**Computed mean nearest-neighbour distance, density and net spin moment per atom for a set of crystals of three elements**

We compute the mean nearest-neighbour distance, density and net spin moment per atom of 18 crystals of three elements with PBE, using VASP, and collect the results in the table below. The mean atomic mass does not come from the calculations but follows directly from the formula.

\begin{tabular}{lrrrr}
\hline
crystal & mean nearest-neighbour distance (Å) & density (g/cm³) & mean atomic mass (u) & net moment per atom (μB) \\
\hline
NbCrO4 (Imm2) & 1.88 & 3.2 & 34.82 & 0.500 \\
TiNbAl4 (F222) & 2.75 & 4.1 & 41.45 & 0.083 \\
Mn2TeS (Cm) & 2.52 & 4.2 & 67.38 & 2.474 \\
TiAlO3 (R3c) & 1.91 & 4.2 & 24.57 & 0.200 \\
TiVO4 (Cmmm) & 1.94 & 4.3 & 27.13 & 0.167 \\
TiNiO3 (R-3) & 1.92 & 5.0 & 30.91 & 0.400 \\
PrMg2Cd (Heusler) & 3.17 & 5.1 & 75.48 & 0.615 \\
TbVO4 (I4\_1/amd) & 1.83 & 5.5 & 45.64 & 1.000 \\
Al8CoNi7 (Pmmm) & 2.50 & 5.9 & 42.85 & 0.036 \\
Al3CoNi2 (Cmmm) & 2.48 & 6.0 & 42.88 & 0.050 \\
FeNi3O4 (Pm-3m) & 2.13 & 6.4 & 36.99 & 1.244 \\
CoNiO2 (Pmmm) & 2.10 & 6.7 & 37.41 & 0.000 \\
DyClO (P4/nmm) & 2.54 & 6.8 & 71.32 & 0.000 \\
GdMn2Ge2 (I4/mmm) & 2.56 & 8.0 & 82.48 & 2.211 \\
LaNdCo10 (Pmmm) & 2.50 & 8.5 & 72.71 & 1.404 \\
MnTlO3 (R3c) & 2.04 & 8.8 & 61.46 & 0.698 \\
NiBiO3 (R3c) & 2.05 & 8.9 & 63.13 & 0.146 \\
HfMnZn (Ama2) & 2.53 & 10.9 & 99.60 & 0.165 \\
\hline
\end{tabular}

With almost equal net spin moment per atom, 0.167 μB for TiVO4 and 0.165 μB for HfMnZn, the two crystals still differ clearly in mean atomic mass: 27.13 u against 99.60 u. No systematic connection between net spin moment per atom and mean atomic mass appears in these data. We split the table into the 4 crystals that contain manganese and the others. Their mean net spin moment per atom is 1.387 μB and 0.417 μB, respectively.